The table lists the band gap and energy above the bulk of 13 sheets that contain sulfur. All values were calculated with rev-vdW-DF2 in Quantum ESPRESSO.

| crystal | form | band gap (eV) | energy above the bulk (J/m²) |
|---|---|---|---|
| CrWSn2S8 | single layer | 0.000 | 0.777 |
| TaS2 | 5 layers | 0.000 | 0.438 |
| PdS2 | 3 layers | 0.414 | 0.435 |
| ReMoS4 | 2 layers | 0.000 | 0.427 |
| NbS2 | 3 layers | 0.000 | 0.421 |
| WS2 | 5 layers | 1.064 | 0.393 |
| Mo2Se3S | 2 layers | 1.103 | 0.379 |
| PtSnSe3S | single layer | 0.723 | 0.331 |
| GeBiSbS4 | 2 layers | 0.576 | 0.320 |
| Hf3Se5S | 2 layers | 0.627 | 0.316 |
| Bi2S3 | 3 layers | 0.669 | 0.295 |
| Ga2SeS | single layer | 2.099 | 0.247 |
| GaInSeS | 3 layers | 0.891 | 0.199 |

We can split the table in two. The 5 crystals that contain selenium average 1.089 eV in band gap. The others average 0.340 eV. The band gap tends to fall as the energy above the bulk rises. When the energy above the bulk is higher, the band gap is mostly smaller. WS2 and Hf3Se5S break the pattern. The energy above the bulk is 0.393 J/m² for WS2 and 0.316 J/m² for Hf3Se5S. The band gap is 1.064 eV for WS2 and 0.627 eV for Hf3Se5S, so that of WS2 is larger. This is not the only exception. For Mo2Se3S and Bi2S3, the energy above the bulk is 0.379 J/m² and 0.295 J/m², so Mo2Se3S has the higher energy above the bulk. The band gap is 1.103 eV for Mo2Se3S and 0.669 eV for Bi2S3, so the band gap of Mo2Se3S is larger.